**The volume per atom and density of crystals that contain tellurium**

For 7 crystals that contain tellurium, the volume per atom and density were calculated with PBE, using VASP. The table collects the results. The mean atomic mass in the table follows from the formula alone and needs no calculation.

```
crystal           volume per atom (Å³)  mean atomic mass (u)  density (g/cm³)
SbTe2O (P6/mmm)                   27.3                 98.24             5.97
SiTe3 (Fm-3m)                     25.8                102.72             6.62
Ba2Mo2Te (P3m1)                   34.1                118.83             5.79
MgCd5Te6 (P-4m2)                  35.9                112.66             5.21
HoTeI (P6/mmm)                    37.7                139.81             6.15
GeSnTe3 (P3m1)                    31.0                114.83             6.15
SiBi2Te5 (P4mm)                   44.5                135.51             5.06
```

Crystals with a higher mean atomic mass mostly have a larger volume per atom as well. SiTe3 and SbTe2O go against the tendency. With 102.72 u against 98.24 u, the mean atomic mass of SiTe3 is higher, while its volume per atom, 25.8 Å³, is smaller than that of SbTe2O, 27.3 Å³. SiBi2Te5 has the largest volume per atom in the table, 44.5 Å³, and SiTe3 has the smallest, at 25.8 Å³.